Worked example: Fermi velocity, degree of spin polarisation near the Fermi level, maximum atomic spin moment and mean nearest-neighbour distance of crystals with the half-Heusler structure

A table of 10 crystals with the half-Heusler structure is given below, with the Fermi velocity, degree of spin polarisation near the Fermi level, maximum atomic spin moment and mean nearest-neighbour distance of each. These quantities were computed with r2SCAN, and VASP 6.6.1 was used for the calculations.

| crystal | mean Fermi velocity (×10⁵ m/s) | degree of spin polarisation (%) | max. spin moment of an atom (μB) | mean nearest-neighbour distance (Å) |
|---|---|---|---|---|
| VNiP | 1.6 | 88.8 | 1.83 | 2.349 |
| MnPtAs | 6.9 | 51.5 | 4.06 | 2.595 |
| MnGaPt | 5.4 | 40.4 | 4.07 | 2.590 |
| MnPtSb | 8.2 | 42.0 | 4.12 | 2.689 |
| MnPtSi | 6.2 | 3.2 | 3.77 | 2.523 |
| VPtSi | 1.8 | 100.0 | 1.11 | 2.509 |
| MnAuSi | 9.1 | 47.1 | 4.09 | 2.593 |
| MnPtP | 5.8 | 77.1 | 3.98 | 2.529 |
| MnPtSn | 6.8 | 22.8 | 4.08 | 2.688 |
| TiCuMo | 2.3 | 52.8 | 1.51 | 2.595 |

For MnPtSb, the mean nearest-neighbour distance is largest in the table, at 2.689 Å. For VNiP, it is smallest, at 2.349 Å. In general, the mean nearest-neighbour distance tends to be larger where the Fermi velocity is higher. This is a tendency, not a strict rule. The trend does not hold everywhere. Compared with TiCuMo, MnPtSi has a higher Fermi velocity (6.2 ×10⁵ m/s against 2.3 ×10⁵ m/s), but its mean nearest-neighbour distance is smaller (2.523 Å against 2.595 Å). The series MnPtP 2.529 Å, MnPtAs 2.595 Å, MnPtSb 2.689 Å shows what happens when one element is moved down its group of the periodic table: the mean nearest-neighbour distance increases at every step.